Densities of states near the Fermi level of crystals that contain oxygen

I calculated the densities of states near the Fermi level of 15 crystals that contain oxygen with SCAN, using VASP 6.6.1, and the table lists the results. Before these calculations I relaxed the crystal structures with a different method, LDA. I did not calculate the mean atomic mass: it follows from the formula alone.

```
crystal    structure  DOS within 0.2 eV of the Fermi level (states/eV per atom)  mean atomic mass (u)
Ru2SnPbO6     P4/mmm                                                      0.939                    62
SrCaRu2O6      I-42m                                                      0.838                    43
Li2NbOsO6         R3                                                      0.591                    39
NbSiO4         I-4m2                                                      0.535                    31
Ba6PtSnO2     P4/mmm                                                      0.504                   117
Cu2SiO4        I-42m                                                      0.466                    31
NbO2          rutile                                                      0.459                    42
Sr2TaSnO6     P4/mmm                                                      0.367                    57
Sr2VMoO6      P4/mmm                                                      0.344                    42
InFeO3      P6_3/mmc                                                      0.264                    44
SrTaNb2O6       Amm2                                                      0.262                    55
WO2           rutile                                                      0.261                    72
NiHO2           Cmcm                                                      0.245                    23
TaNb2PbO6       Amm2                                                      0.223                    67
NbWO4          I-4m2                                                      0.219                    57
```

The density of states near the Fermi level ranges from 0.219 states/eV per atom for NbWO4 to 0.939 states/eV per atom for Ru2SnPbO6. Sorting the crystals by mean atomic mass brings no clear order into their density of states near the Fermi level. Taking only the 3 crystals that contain tin, I get a mean density of states near the Fermi level of 0.603 states/eV per atom. For the rest the mean is 0.392 states/eV per atom.